The table below contains 8 crystals that contain zinc. For each of them it gives the elastic constant C12, formation energy, shear modulus and mean nearest-neighbour distance, which were calculated with PBE+D3 using CP2K.

| crystal | structure | C12 (GPa) | formation energy (eV/atom) | shear modulus (GPa) | mean nearest-neighbour distance (Å) |
|---|---|---|---|---|---|
| ZnSnN2 | P-4m2 | 48 | 0.007 | 65.8 | 2.076 |
| Sr2Zn4InTl | R-3m | 25 | -0.193 | 14.3 | 3.086 |
| ZnHg2Te3 | I-4m2 | 25 | -0.306 | 14.4 | 2.759 |
| ZnSiN2 | R3m | 107 | -0.585 | 88.3 | 1.783 |
| ZnIn2S4 | I-4 | 36 | -0.792 | 21.2 | 2.395 |
| ZnSnBr6 | R3 | 18 | -0.926 | 9.7 | 2.647 |
| ZnO | wurtzite | 111 | -1.454 | 37.6 | 1.998 |
| Cs2CaZnBr6 | Fm-3m | 20 | -1.898 | 13.8 | 2.934 |

As a general tendency, the shear modulus is higher where the elastic constant C12 is higher. ZnO and ZnSnN2 go against this tendency. The elastic constant C12 of ZnO (111 GPa) is higher than that of ZnSnN2 (48 GPa), yet its shear modulus (37.6 GPa) is lower than the shear modulus of ZnSnN2 (65.8 GPa). ZnO has the highest elastic constant C12 in this set, 111 GPa, while ZnSnBr6 has the lowest, 18 GPa.